### Results for crystals of space group R-3m: formation energy, volume per atom and net spin moment per atom

The table lists formation energy, volume per atom and net spin moment per atom for 17 crystals of space group R-3m, calculated with PBE in VASP 6.6.1.

```
crystal,formation energy (eV/atom),volume per atom (Å³),net moment per atom (μB)
Rb4Co7Ge2,0.56,24.8,0.910
Fe5Ni,0.55,13.8,2.298
K4Mg2Ni6Au,0.43,21.7,0.092
K4Ni7Si2,0.25,19.0,0.031
CoB12C2,0.08,7.6,0.117
Y2Fe17C3,-0.09,12.2,1.558
Lu2V17C3,-0.10,14.1,0.000
La2Ni17B3,-0.13,12.3,0.000
CaMg2Ni9,-0.17,13.3,0.000
Co3AuP6,-0.19,14.0,0.000
Ca3Al7Ni2,-0.41,18.9,0.000
Y3Al7Ni2,-0.58,18.1,0.000
Co3BiO8,-0.88,12.3,0.167
CrAl3Cd2S8,-0.89,19.8,0.214
EuZnSe2,-1.13,24.2,1.744
Na2Ti3Cl8,-1.53,23.7,0.462
Li4MnCo3O8,-1.59,8.3,0.125
```

Sorting the crystals by volume per atom does not bring any clear order into their net spin moments per atom.